Crystals of space group R-3m: minimum direct gap, density and mean nearest-neighbour distance

The table lists the minimum direct gap, density and mean nearest-neighbour distance of 11 crystals of space group R-3m, calculated with r2SCAN+D3(BJ) in the unnamed plane-wave code. The mean atomic mass requires no calculation beyond the formula.

```
crystal   minimum direct gap (eV)  mean atomic mass (u)  density (g/cm³)  mean nearest-neighbour distance (Å)
ZrS2                          1.8                 51.78            3.751                                2.563
SnS2                          2.0                 60.94            4.396                                2.569
Sb2Te3                        0.3                125.26            6.355                                3.030
Bi2Te2Se                      0.5                150.43            7.583                                3.051
CdBr2                         3.6                 90.74            5.195                                2.784
BaTiF6                        5.2                 37.40            4.394                                1.982
HfS2                          2.3                 80.87            5.876                                2.541
ScAuO2                        2.2                 68.48            8.336                                2.057
Bi2Te3                        0.7                160.15            7.582                                3.095
ZrSe2                         1.4                 83.06            5.350                                2.689
ZrO2                          4.7                 41.07            5.038                                2.112
```

Highest value of mean nearest-neighbour distance: Bi2Te3, 3.095 Å. Lowest value: BaTiF6, 1.982 Å. In most cases, a crystal whose mean nearest-neighbour distance is larger also has a higher mean atomic mass. ZrS2 and ScAuO2 run against this tendency. ZrS2 has the larger mean nearest-neighbour distance, 2.563 Å against 2.057 Å, but its mean atomic mass, 51.78 u, is lower than the 68.48 u of ScAuO2. The same deviation also occurs for SnS2 and HfS2. With 2.569 Å, SnS2 has the larger mean nearest-neighbour distance of the two (HfS2: 2.541 Å), yet its mean atomic mass of 60.94 u is lower than the 80.87 u of HfS2. Along ZrO2 2.112 Å, ZrS2 2.563 Å, ZrSe2 2.689 Å, the mean nearest-neighbour distance grows at each step as one element is replaced by the next in its group.